Here I have collected work function and density of states near the Fermi level for 8 films that contain zirconium. All values were calculated with LDA, using GPAW. All structures had first been relaxed using PBE.

```json
[
  {"crystal": "ZrNi(001)", "crystal structure": "Cmcm", "film": "10.2 Å", "work function (eV)": 4.160, "DOS within 0.2 eV of the Fermi level (states/eV per atom)": 0.9},
  {"crystal": "ZrTiSi2(100)", "crystal structure": "Pmn2_1", "film": "3.7 Å", "work function (eV)": 4.253, "DOS within 0.2 eV of the Fermi level (states/eV per atom)": 0.8},
  {"crystal": "ZrHfC2(110)", "crystal structure": "P4/mmm", "film": "9.4 Å", "work function (eV)": 4.294, "DOS within 0.2 eV of the Fermi level (states/eV per atom)": 0.2},
  {"crystal": "ZrNiP2(100)", "crystal structure": "P4/nmm", "film": "7.2 Å", "work function (eV)": 4.818, "DOS within 0.2 eV of the Fermi level (states/eV per atom)": 0.7},
  {"crystal": "Cs2ZrAsP(100)", "crystal structure": "Immm", "film": "10.4 Å", "work function (eV)": 3.071, "DOS within 0.2 eV of the Fermi level (states/eV per atom)": 0.8},
  {"crystal": "ZrTiSi4(110)", "crystal structure": "F222", "film": "8.6 Å", "work function (eV)": 4.196, "DOS within 0.2 eV of the Fermi level (states/eV per atom)": 0.7},
  {"crystal": "ZrCoH3(100)", "crystal structure": "Cmcm", "film": "3.5 Å", "work function (eV)": 3.967, "DOS within 0.2 eV of the Fermi level (states/eV per atom)": 0.5},
  {"crystal": "Zr2HfN3(001)", "crystal structure": "I4/mmm", "film": "13.7 Å", "work function (eV)": 2.565, "DOS within 0.2 eV of the Fermi level (states/eV per atom)": 0.3}
]
```

Of all entries, ZrNiP2(100) shows the largest work function (4.818 eV) and Zr2HfN3(001) the smallest (2.565 eV). Sorting by work function does not bring the densities of states near the Fermi level into any recognisable order.